Exercise: mean nearest-neighbour distance and elastic constant C11 for crystals that contain vanadium

The table holds calculated mean nearest-neighbour distance and elastic constant C11 for 18 crystals that contain vanadium. The method was PBE, and the program was the unnamed code.

| crystal | structure | mean nearest-neighbour distance (Å) | C11 (GPa) |
|---|---|---|---|
| VO2 | I4/mmm | 1.77 | 80.7 |
| TiVZn6 | P4/mmm | 2.71 | 144.8 |
| VAgO3 | Fd-3m | 2.01 | 164.7 |
| V2MnCoSb2 | R3m | 2.47 | 226.9 |
| VRuSb | half-Heusler | 2.62 | 232.9 |
| Sr2ScVO6 | I4/m | 2.06 | 257.7 |
| Li2TaVO6 | R-3 | 1.92 | 270.8 |
| Sr2ZrVO6 | P4/mmm | 2.14 | 290.7 |
| VMnB2O6 | R-3 | 1.52 | 292.4 |
| VO2 | rutile | 1.92 | 301.7 |
| VCoSi | half-Heusler | 2.35 | 320.9 |
| VCr2AlO6 | R3 | 1.94 | 364.1 |
| VSiC2 | P3m1 | 1.91 | 370.4 |
| K2TaVO6 | P4/mmm | 2.10 | 372.2 |
| VBO3 | R-3c | 1.52 | 374.2 |
| HfVWC3 | P3m1 | 2.17 | 504.5 |
| VN | WC type | 2.06 | 623.2 |
| VC | rock salt | 2.08 | 648.6 |

In this table, knowing the elastic constant C11 does not tell us much about the mean nearest-neighbour distance. The elastic constant C11 ranges from 80.7 GPa for VO2 (I4/mmm) to 648.6 GPa for VC. On average, the elastic constant C11 is 507.8 GPa for the crystals that contain carbon, of which there are 3. It is 287.9 GPa for the rest.